Table contents: work function, surface energy and density of states near the Fermi level of 15 films that contain molybdenum, from PBE calculations performed with Quantum ESPRESSO.

| crystal | crystal structure | film | work function (eV) | surface energy (J/m²) | DOS within 0.2 eV of the Fermi level (states/eV per atom) |
|---|---|---|---|---|---|
| MoSi2C3(010) | Imm2 | 9.7 Å | 5.21 | 1.51 | 0.35 |
| WMoC2(100) | Imm2 | 7.3 Å | 4.44 | 3.53 | 0.40 |
| MoSi2(001) | I4/mmm | 7.9 Å | 4.47 | 2.28 | 0.51 |
| WMoSi3Ge(110) | P4mm | 9.2 Å | 4.31 | 2.03 | 0.52 |
| HfMoN2(11-20) | P-6m2 | 4.5 Å | 3.71 | 1.47 | 0.56 |
| NbMoN2(11-20) | P6_3/mmc | 4.3 Å | 3.77 | 2.47 | 0.59 |
| CoMo2S4(100) | C2/m | 11.3 Å | 3.83 | 2.28 | 0.63 |
| NbWMoC3(010) | Amm2 | 4.4 Å | 4.15 | 3.13 | 0.71 |
| WMo6(100) | C2/m | 9.0 Å | 3.98 | 2.94 | 0.82 |
| TaWMo(100) | Fmm2 | 8.0 Å | 4.06 | 3.48 | 1.02 |
| Ti2Mo2CN(100) | Imm2 | 6.3 Å | 3.83 | 2.03 | 1.04 |
| W3Mo(0001) | R-3m | 3.7 Å | 4.04 | 3.37 | 1.06 |
| TiNbMo2(010) | Imm2 | 8.9 Å | 4.43 | 2.38 | 1.12 |
| WMo(100) | Cmmm | 6.3 Å | 3.99 | 3.60 | 1.26 |
| Ni4Mo(110) | I4/m | 4.1 Å | 4.62 | 2.47 | 1.40 |

The work function ranges from 3.71 eV for HfMoN2(11-20) to 5.21 eV for MoSi2C3(010). No correlation between density of states near the Fermi level and work function can be identified from these values. The 3 crystals that contain silicon have a mean work function of 4.66 eV, against 4.07 eV for the remainder.